# Calculated values of shear modulus, formation energy, density and elastic constant C12 for crystals of space group Pm-3m

The table lists 13 crystals of space group Pm-3m together with their shear modulus, formation energy, density and elastic constant C12, calculated with r2SCAN in the unnamed code.

| crystal | shear modulus (GPa) | formation energy (eV/atom) | density (g/cm³) | C12 (GPa) |
|---|---|---|---|---|
| Ti3AlGe | 42.92 | 0.227 | 4.013 | 11.1 |
| YGa3N4 | 119.19 | −0.354 | 6.616 | 138.4 |
| YIn3N4 | 108.87 | −0.407 | 7.694 | 116.0 |
| Li3TlTe3 | 11.23 | −0.608 | 4.671 | 14.8 |
| Ca3GeAs | 21.31 | −0.627 | 2.717 | 10.2 |
| Al3InN4 | 176.86 | −0.803 | 5.450 | 172.0 |
| Y3MgN | 51.23 | −0.850 | 4.359 | 47.6 |
| La3AlN | 45.46 | −0.891 | 5.734 | 35.1 |
| CaSn3S4 | 32.65 | −0.933 | 4.495 | 18.6 |
| Y3ZnN | 65.33 | −0.945 | 5.314 | 40.3 |
| Y3CdN | 64.91 | −1.019 | 5.818 | 44.3 |
| YAl3N4 | 171.86 | −1.086 | 4.529 | 134.8 |
| Lu3PbS4 | 42.49 | −1.586 | 8.460 | 30.2 |

Crystals with a higher shear modulus tend to have a higher elastic constant C12 as well. A counterexample is provided by Ti3AlGe and CaSn3S4. The shear modulus is 42.92 GPa for Ti3AlGe and 32.65 GPa for CaSn3S4, so that of Ti3AlGe is higher. The elastic constant C12 is 11.1 GPa for Ti3AlGe and 18.6 GPa for CaSn3S4, so that of Ti3AlGe is lower.

The tendency is also violated by Y3ZnN relative to Y3MgN. With 65.33 GPa, the shear modulus of Y3ZnN is higher than the 51.23 GPa of Y3MgN, whereas the elastic constant C12 of Y3ZnN is lower, at 40.3 GPa against 47.6 GPa. The highest elastic constant C12 in the table belongs to Al3InN4, with 172.0 GPa, and the lowest to Ca3GeAs, with 10.2 GPa. The elastic constant C12 in the series YAl3N4 134.8 GPa, YGa3N4 138.4 GPa, YIn3N4 116.0 GPa, whose members differ only by one element descending its group, does not vary monotonically.